Here are 8 films that contain nitrogen, each with its density of states near the Fermi level and work function as calculated by vdW-DF. The calculations were run in SIESTA. These calculations start from structures that had already been relaxed, using PBEsol rather than the method applied here.

```
crystal           crystal structure   film  DOS within 0.2 eV of the Fermi level (states/eV per atom)  work function (eV)
TiN(110)                  rock salt  7.4 Å                                                       0.52               2.948
Zr3HfN4(11-20)                P-6m2  6.3 Å                                                       0.58               3.205
SrZn2N2(110)                   P2/m  5.1 Å                                                       0.06               2.174
Sc2CuGeN4(11-20)              P-6m2  5.1 Å                                                       0.30               3.869
Sr3MnN3(0001)                P6_3/m  5.2 Å                                                       0.60               1.364
HfTi2N3(10-10)                P-3m1  5.3 Å                                                       0.49               3.827
HfTiNbN3(010)                  Imm2  6.5 Å                                                       0.32               2.534
Ta2WCN2(010)                   Amm2  8.8 Å                                                       0.45               4.143
```

The density of states near the Fermi level does not appear to follow the work function in any clear way for this set of crystals. Of all the crystals in the table, Sr3MnN3(0001) has the highest density of states near the Fermi level, at 0.60 states/eV per atom, and SrZn2N2(110) has the lowest, at 0.06 states/eV per atom.